Surface energy and mean nearest-neighbour distance for a set of films with (010) faces that contain platinum

This table collects calculated surface energy and mean nearest-neighbour distance for 7 films with (010) faces that contain platinum. The calculations were carried out in UPET 0.3.1 with PET-OMat-S.

| crystal | crystal structure | film | surface energy (J/m²) | mean nearest-neighbour distance (Å) |
|---|---|---|---|---|
| CuPtSn2(010) | Pnnm | 7.0 Å | 0.8 | 2.6457 |
| LaPt2SiGe(010) | Pmm2 | 15.1 Å | 0.9 | 2.6095 |
| PtSi(010) | Pnma | 3.6 Å | 1.1 | 2.4519 |
| Pd2Pt4Ge3(010) | Amm2 | 11.5 Å | 1.2 | 2.5124 |
| PdPtSi2(010) | Pmn2_1 | 11.1 Å | 1.4 | 2.4268 |
| TaAl2Pt(010) | Pmc2_1 | 11.3 Å | 2.1 | 2.6618 |
| CoNiPt(010) | Imm2 | 8.9 Å | 2.3 | 2.5208 |

I could not find a clear connection between the surface energy and the mean nearest-neighbour distance in these results. Looking at the mean nearest-neighbour distance, the two ends of the range are TaAl2Pt(010) at 2.6618 Å and PdPtSi2(010) at 2.4268 Å.